The following table gives the calculated maximum atomic spin moment and maximum gap near the Fermi level for each of 9 antimony-doped crystals that contain nitrogen. All values were obtained with r2SCAN in VASP.

```
crystal	crystal structure	defect	max. spin moment of an atom (μB)	max. gap near the Fermi level (eV)
HfGe5N8	I-4	Sb-doped, cell of 28 atoms	0.152	0.62
Sr2SiCN4	C2/m	Sb-doped, cell of 32 atoms	0.221	1.07
Si3GeSn2N8	Pm	Sb-doped, cell of 28 atoms	0.231	1.11
LiGe2N3	Cmc2_1	Sb-doped, cell of 36 atoms	0.234	2.00
SiN2	Pa-3	Sb-doped, cell of 24 atoms	0.238	2.99
SiGe3Sn2N8	Pm	Sb-doped, cell of 28 atoms	0.264	0.53
Si2SnN4	Pm	Sb-doped, cell of 28 atoms	0.325	0.64
MgCN2	R-3m	Sb-doped, cell of 64 atoms	0.337	2.33
MnSiN2	Pna2_1	Sb-doped, cell of 32 atoms	4.291	0.89
```

In this table, the maximum gap near the Fermi level and the maximum atomic spin moment show no clear relation to each other. Of the crystals in the table, Sb-doped SiN2 has the largest maximum gap near the Fermi level, at 2.99 eV, and Sb-doped SiGe3Sn2N8 the smallest, at 0.53 eV.